All values below are calculated results, not measurements: transverse speed of sound and shear modulus of 7 crystals that contain iridium, obtained with PET-OMat-S using UPET.

| crystal | transverse speed of sound (km/s) | shear modulus (GPa) |
|---|---|---|
| AuIrSe2 (R-3m) | 1.695 | 28 |
| CaIr2O6 (P-31m) | 2.415 | 42 |
| GaIrRe6 (P4/mmm) | 1.879 | 68 |
| PtIrSi2 (Pm) | 2.666 | 88 |
| IrRuW2O8 (Cmm2) | 3.154 | 94 |
| IrP3 (Im-3) | 3.889 | 109 |
| NiIr (Pmmm) | 2.710 | 119 |

- Shear modulus tends to follow transverse speed of sound: the entries with a higher transverse speed of sound mostly show a higher shear modulus.
- CaIr2O6 goes against this: its transverse speed of sound is higher than that of GaIrRe6 (2.415 km/s against 1.879 km/s), yet its shear modulus is lower (42 GPa against 68 GPa).
- Transverse speed of sound ranges from 1.695 km/s for AuIrSe2 to 3.889 km/s for IrP3.